For each of 10 crystals that contain silver, the table gives the density, density of states near the Fermi level, Fermi velocity and mean nearest-neighbour distance as calculated with LDA in VASP.

```
crystal            density (g/cm³)  DOS within 0.2 eV of the Fermi level (states/eV per atom)  mean Fermi velocity (×10⁵ m/s)  mean nearest-neighbour distance (Å)
Mg2CdAg (Heusler)             6.15                                                      0.268                           12.75                                 2.87
Ag2Cl (CdI2 type)             7.95                                                      0.163                            9.24                                 2.69
CoAgSb2 (P-3m1)               8.98                                                      0.644                            4.74                                 2.60
Cu2AgSb (F-43m)               9.44                                                      0.327                            6.35                                 2.73
ZnAg3 (R-3m)                 10.44                                                      0.251                           12.00                                 2.72
TaAlNiAg (F-43m)             10.75                                                      0.525                            4.49                                 2.66
NiAgRu2 (P4/mmm)             11.67                                                      1.245                            3.27                                 2.56
AgRu (NiAs type)             11.96                                                      1.401                            3.22                                 2.68
TiAgIr2 (P4/mmm)             15.58                                                      0.763                            3.18                                 2.71
AgW2 (Fmmm)                  16.85                                                      0.670                            5.38                                 2.67
```

On the whole, a higher Fermi velocity goes with a lower density of states near the Fermi level. The tendency does not hold for Mg2CdAg and Ag2Cl. Here the crystal with the higher Fermi velocity, Mg2CdAg (12.75 ×10⁵ m/s against 9.24 ×10⁵ m/s), has the higher density of states near the Fermi level (0.268 states/eV per atom against 0.163 states/eV per atom). Although their Fermi velocities are almost equal, at 3.22 ×10⁵ m/s and 3.18 ×10⁵ m/s, AgRu and TiAgIr2 differ clearly in density of states near the Fermi level: 1.401 states/eV per atom against 0.763 states/eV per atom.